**Calculated density and volume per atom of crystals of space group P1**

We calculate density and volume per atom for 8 crystals of space group P1 with PBE, using VASP, and list them below. Unlike the other values, the mean atomic mass follows directly from the formula.

```
crystal     density (g/cm³)  mean atomic mass (u)  volume per atom (Å³)
Al4Ga3InN8              4.8                    34                 11.67
ScAl2InN4               4.4                    34                 12.70
BiSbAsPO10              5.0                    43                 14.25
Ga6AsP4N                4.5                    53                 19.51
Ca4Zr4S11O              3.4                    45                 21.84
Pd4AsP3Br4              5.7                    76                 22.33
Si6GeSn                 3.3                    45                 22.49
ZrWS4                   4.0                    67                 28.02
```

The volume per atom ranges from 11.67 Å³ for Al4Ga3InN8 to 28.02 Å³ for ZrWS4. As a rule, where the volume per atom is larger, the mean atomic mass is higher too. Not every pair follows the rule. The volume per atom of Si6GeSn is larger than that of Ga6AsP4N, 22.49 Å³ against 19.51 Å³, yet its mean atomic mass, 45 u, is lower than that of Ga6AsP4N, 53 u. Averaged over the 3 crystals that contain nitrogen, the volume per atom is 14.63 Å³. The others average 21.79 Å³. The mean atomic mass of Pd4AsP3Br4, 76 u, differs clearly from that of Si6GeSn, 45 u, although their volumes per atom are close (22.33 Å³ and 22.49 Å³). Volumes from PBE tend to run slightly above measured values. Densities therefore come out slightly low.